Using MACE at the MACE-MPA-0 level, we obtain the mean nearest-neighbour distance and density for 9 crystals of space group P-4m2. The table below summarizes them.

| crystal | mean nearest-neighbour distance (Å) | density (g/cm³) |
|---|---|---|
| Cs2Pb2Br3Cl3 | 3.160 | 4.176 |
| Zr3HfS8 | 2.546 | 4.686 |
| ZnCdTe2 | 2.747 | 5.420 |
| HfNbSe4 | 2.677 | 7.115 |
| Ba2Sr2Zr2SnPbO12 | 2.266 | 6.303 |
| RbScNiN2 | 2.274 | 3.812 |
| Fe4Ni7Pt5 | 2.602 | 12.976 |
| HfNbSn2O8 | 2.042 | 7.472 |
| Zr2FeBiTe2 | 2.906 | 8.460 |

In this table the density and the mean nearest-neighbour distance show no clear relation. For the density, Fe4Ni7Pt5 marks the upper end of the table at 12.976 g/cm³, and RbScNiN2 marks the lower end at 3.812 g/cm³.

Not every crystal in this set is known to be makeable, since calculations of this kind do not decide the question. Some exist only on paper.